**Calculated band gap, transverse speed of sound, longitudinal speed of sound and Young's modulus for crystals that contain fluorine**

For 16 crystals that contain fluorine, the table gives the band gap, transverse speed of sound, longitudinal speed of sound and Young's modulus as calculated with PBEsol in VASP.

| crystal | structure | band gap (eV) | transverse speed of sound (km/s) | longitudinal speed of sound (km/s) | Young's modulus (GPa) |
|---|---|---|---|---|---|
| Rb3KF4 | Pm-3m | 5.62 | 2.05 | 3.742 | 39.19 |
| BaClF | P4/nmm | 5.22 | 2.09 | 4.009 | 54.38 |
| Ba2SrF6 | P-3m1 | 6.65 | 2.38 | 4.678 | 72.77 |
| CsTiTlF6 | P3m1 | 4.11 | 1.24 | 2.067 | 19.41 |
| CaHgF4 | P4/mmm | 2.36 | 2.08 | 4.543 | 74.68 |
| RbYF4 | R-3m | 7.05 | 2.55 | 4.675 | 69.57 |
| SrCaF4 | P4/mmm | 6.84 | 3.10 | 5.793 | 96.12 |
| CsNaGeF6 | F-43m | 5.84 | 1.77 | 3.484 | 30.98 |
| NbTeF2 | P4/mmm | 0.00 | 2.75 | 5.381 | 97.50 |
| Zn3Br4F2 | I4/mmm | 1.63 | 1.89 | 3.718 | 40.34 |
| GdCN2F | Cmcm | 1.95 | 2.84 | 4.983 | 123.49 |
| SnNF | half-Heusler | 0.34 | 3.35 | 6.118 | 203.62 |
| Rb2MgF4 | I4/mmm | 6.42 | 2.38 | 4.353 | 58.53 |
| LiLuF4 | P2/c | 6.77 | 1.99 | 4.445 | 68.46 |
| SrCa2F6 | P-3m1 | 6.97 | 3.22 | 6.045 | 99.24 |
| CsF | rock salt | 5.36 | 1.51 | 2.920 | 28.81 |

Of all entries, RbYF4 shows the largest band gap (7.05 eV), while NbTeF2 shows the smallest band gap (0.00 eV). In this table, the transverse speed of sound and the band gap show no clear relation. For Rb3KF4 and CaHgF4, the transverse speed of sound is almost equal at 2.05 km/s and 2.08 km/s, whereas the band gap comes to 5.62 eV and 2.36 eV.